**Crystals of space group P4/nmm and their computed volume per atom and formation energy**

Calculations with PBE+D3 in SIESTA supply the volume per atom and formation energy of 7 crystals of space group P4/nmm, and the table collects the results. The column for mean atomic mass stands apart from the rest, because it is determined by the formula rather than obtained from the calculations.

```
crystal	volume per atom (Å³)	mean atomic mass (u)	formation energy (eV/atom)
LaClO	19.52	63.45	-3.3068
Ag2IBr	26.30	105.64	-0.4810
LiSbSe2	24.22	71.66	-0.6530
LaIO	26.33	93.94	-2.9941
LaOF	16.01	57.97	-3.8661
Ag2BrF	20.16	78.66	-0.7887
Ag2BrCl	22.65	82.77	-0.5621
```

The table suggests that the formation energy follows the mean atomic mass in the same direction, so that a higher mean atomic mass generally goes along with a higher formation energy. Compare LaIO with LiSbSe2: LaIO has the higher mean atomic mass, 93.94 u against 71.66 u, while its formation energy of −2.9941 eV/atom is lower than the −0.6530 eV/atom of LiSbSe2. The two ends of the table in formation energy are Ag2IBr, with −0.4810 eV/atom, and LaOF, with −3.8661 eV/atom, the former having the highest formation energy and the latter the lowest formation energy.